## Volume per atom, Fermi velocity and density calculated for crystals that contain nitrogen

The values in the table were obtained from LDA calculations in SIESTA 5.4.2 and cover the volume per atom, Fermi velocity and density of 9 crystals that contain nitrogen.

| crystal | structure | volume per atom (Å³) | mean Fermi velocity (×10⁵ m/s) | density (g/cm³) |
|---|---|---|---|---|
| TiSnN2 | R-3m | 11.949 | 2.78 | 6.76 |
| Pb2NCl | P-4m2 | 24.848 | 3.42 | 7.75 |
| HfMo2N | Cmmm | 13.951 | 3.62 | 11.44 |
| V2N | CdI2 type | 10.111 | 4.20 | 6.34 |
| HfVCN | R3m | 10.050 | 4.20 | 10.55 |
| GaN | WC type | 9.883 | 4.87 | 7.03 |
| GaSbN2 | R-3m | 12.146 | 4.88 | 7.50 |
| Al2AsN | P-4m2 | 15.333 | 5.06 | 3.87 |
| NbMoN2 | P-3m1 | 10.085 | 6.30 | 8.93 |

No clear connection between the density and the Fermi velocity was found in this set. HfMo2N gave the highest density of all the crystals listed (11.44 g/cm³), and Al2AsN gave the lowest density (3.87 g/cm³).